The table covers 10 point defects in crystals that contain antimony. Its columns give the density of states near the Fermi level and distance to the site's neighbours, as calculated with LDA in CP2K.

```
crystal	crystal structure	defect	DOS within 0.4 eV of the Fermi level (states/eV per atom)	mean distance to neighbours (Å)
GaIn2SbAs2	P3m1	Ge-doped, cell of 24 atoms	0.13	2.5060
AlBSb2	R3m	Zn-doped, cell of 28 atoms	0.14	2.5941
Ga2SbP	R3m	12.5% Cd	0.15	2.5973
Ga3Sb2P	P3m1	16.7% Ge	0.23	2.5382
GaInSbN	P3m1	25% Sn	0.23	2.0957
GaInSbP	P3m1	25% Sn	0.26	2.6751
Sb	R-3m	Cu-doped, cell of 32 atoms	0.32	2.8466
NiCuSb2	P-3m1	11.1% Al	0.40	2.6799
LaSb2As3	Amm2	8.33% Sn, +1.5% biaxial strain in the (10-10) plane	0.45	3.0142
NiSnSb2	R3m	In-doped, cell of 28 atoms	0.46	2.9774
```

- Crystals with a larger distance to the site's neighbours mostly have a higher density of states near the Fermi level as well.
- Zn-doped AlBSb2 goes against this tendency when set beside GaInSbN with 25% Sn. Its distance to the site's neighbours is larger (2.5941 Å against 2.0957 Å). Its density of states near the Fermi level is lower (0.14 states/eV per atom against 0.23 states/eV per atom).
- With a distance to the site's neighbours of 2.6751 Å, GaInSbP with 25% Sn is close to NiCuSb2 with 11.1% Al at 2.6799 Å. Yet the density of states near the Fermi level of GaInSbP with 25% Sn is 0.26 states/eV per atom, against 0.40 states/eV per atom for NiCuSb2 with 11.1% Al.